# Table of density, volume per atom and net spin moment per atom for crystals of three elements

Below are calculated values of density, volume per atom and net spin moment per atom for 10 crystals of three elements. The calculations used PBEsol in Quantum ESPRESSO 7.5. The mean atomic mass is not a calculated result. It follows from the formula.

| crystal | density (g/cm³) | volume per atom (Å³) | net moment per atom (μB) | mean atomic mass (u) |
|---|---|---|---|---|
| MnCr3S4 (P2/m) | 5.2 | 13.432 | 1.3 | 42 |
| ZrNiO3 (R-3) | 5.9 | 11.111 | 0.4 | 40 |
| MgVN2 (P6_3/mmc) | 4.8 | 8.973 | 0.2 | 26 |
| V2MnSi (Heusler) | 6.4 | 12.008 | 0.0 | 46 |
| Mn3Ga2Fe3 (Amm2) | 8.6 | 11.404 | 1.2 | 59 |
| Zn3CuO4 (P3m1) | 5.8 | 11.677 | 0.0 | 40 |
| FeCo2Ge (Heusler) | 9.1 | 11.257 | 1.4 | 62 |
| Mn3W2Si (P6_3/mmc) | 12.6 | 12.302 | 0.7 | 93 |
| NbFe6Ge6 (P6/mmm) | 8.6 | 12.790 | 0.6 | 66 |
| CrAlFe2 (Heusler) | 7.2 | 10.956 | 0.2 | 48 |

The density ranges from 4.8 g/cm³ for MgVN2 to 12.6 g/cm³ for Mn3W2Si. A higher density usually goes with a higher mean atomic mass here. This is a tendency, not a strict rule. ZrNiO3 and MnCr3S4 do not fit the tendency. The density is 5.9 g/cm³ for ZrNiO3 and 5.2 g/cm³ for MnCr3S4. The mean atomic mass is 40 u for ZrNiO3 and 42 u for MnCr3S4, so the mean atomic mass of ZrNiO3 is lower. MnCr3S4 is the less dense of the two, even with heavier atoms. Its volume per atom is 13.432 Å³, while that of ZrNiO3 is 11.111 Å³. As density is mean atomic mass divided by volume per atom, the volume difference decides it.